For 9 films that contain scandium, the ionisation energy, electron affinity and minimum direct gap were determined by calculation. The method was PBE and the code was CP2K. Prior to these calculations, all structures were relaxed using PBEsol.

| crystal | crystal structure | film | ionisation energy (eV) | electron affinity (eV) | minimum direct gap (eV) |
|---|---|---|---|---|---|
| ScInSe3(11-20) | P6_3/mmc | 6.5 Å | 5.208 | 4.43 | 0.77 |
| ScGa2N3(10-10) | – | 8 Å, Sc at the surface | 3.595 | 2.14 | 1.45 |
| Sc2CO(11-20) | P-6m2 | 7.5 Å | 2.800 | 2.53 | 0.27 |
| MgScGaO4(11-20) | R3m | 4.9 Å | 5.650 | 2.58 | 3.12 |
| ScGaO3(100) | C2/m | 6.3 Å | 6.666 | 2.97 | 3.70 |
| ScInN2(100) | C2/m | 6.9 Å | 4.087 | 2.71 | 1.91 |
| ScN(001) | rock salt | 6.7 Å | 3.511 | 3.37 | 0.15 |
| YSc4N5(110) | I4/m | 15.3 Å | 3.858 | 3.57 | 0.34 |
| ScIn2Cu3O6(010) | C2/m | 14.8 Å | 4.284 | 3.67 | 0.61 |

Of the crystals considered, ScGaO3(100) has the largest minimum direct gap, at 3.70 eV, whereas ScN(001) has the smallest, at 0.15 eV. On the whole, the data show a positive tendency, with a higher ionisation energy mostly found alongside a larger minimum direct gap. ScGa2N3(10-10) and ScIn2Cu3O6(010) run counter to this tendency. The minimum direct gap of ScGa2N3(10-10) (1.45 eV) exceeds that of ScIn2Cu3O6(010) (0.61 eV), whereas the ionisation energy of ScGa2N3(10-10) (3.595 eV) is lower than that of ScIn2Cu3O6(010) (4.284 eV). A second counter-example is provided by ScInN2(100) and ScInSe3(11-20), where ScInN2(100) has the larger minimum direct gap (1.91 eV and 0.77 eV, respectively) but its ionisation energy is lower (4.087 eV and 5.208 eV, respectively). A mean minimum direct gap of 2.76 eV is obtained for the 3 crystals that contain gallium, as opposed to 0.68 eV for the rest of the set.